Summary of density and volume per atom for crystals of space group R3m

Calculations with PBE in CP2K 2026.2 gave the density and volume per atom listed here for 16 crystals of space group R3m.

```
crystal     density (g/cm³)  volume per atom (Å³)
NaCoO2                  4.8                 9.891
Ca3AsPO8                3.6                12.587
KNbO3                   4.4                13.574
HfSnPb2O6               9.3                14.457
Pt4Si3Ge               12.5                15.599
Si4Ge2SnC3              4.3                15.769
Mo4Ge3Sn                8.2                18.254
Li2CdSi2Sn              4.0                20.808
Si5Ge2                  3.2                21.322
TaGe2Sb                 8.6                21.524
Si3Ge7                  4.3                22.809
Zr2Si3Ge5               4.3                24.604
Si2GeSn                 4.1                24.931
Si4Ge7Sn3               4.6                25.353
CaZnPI                  3.7                29.475
Ge2SnPb                 6.1                31.892
```

The volume per atom ranged from 9.891 Å³ for NaCoO2 to 31.892 Å³ for Ge2SnPb. The values showed no evident connection between volume per atom and density. We took density as mean atomic mass over volume per atom, in u/Å³, and converted to g/cm³ with a factor of 1.6605.

PBE usually gives volumes slightly larger than measured, and so densities slightly too low. Calculations of this kind do not tell whether every crystal here can be made. Some of them exist only on paper.